# Crystals that contain cadmium: elastic constant C33, mean nearest-neighbour distance and shear modulus

For 6 crystals that contain cadmium we now have elastic constant C33, mean nearest-neighbour distance and shear modulus, calculated at the PBEsol level in Quantum ESPRESSO. They are all in the table.

```
crystal	C33 (GPa)	mean nearest-neighbour distance (Å)	shear modulus (GPa)
GaInCdSe4 (I-4)	49	2.4806	18.7
HgCdSe2 (R3m)	80	2.6458	14.7
CdS (wurtzite)	94	2.5254	17.2
Cd2PI (R3m)	31	2.5903	8.6
ZnCdSeS (P3m1)	113	2.4387	21.3
AlCd2CuSe4 (I-4)	76	2.4564	21.0
```

The mean nearest-neighbour distance of HgCdSe2 is largest in the table at 2.6458 Å, while that of ZnCdSeS is smallest at 2.4387 Å. Mean nearest-neighbour distance and shear modulus tend to move in opposite directions here: where the mean nearest-neighbour distance is larger, the shear modulus is mostly lower. HgCdSe2 and Cd2PI don't fit this. The mean nearest-neighbour distance of HgCdSe2 is larger (2.6458 Å vs. 2.5903 Å), but its shear modulus of 14.7 GPa is higher than the 8.6 GPa of Cd2PI.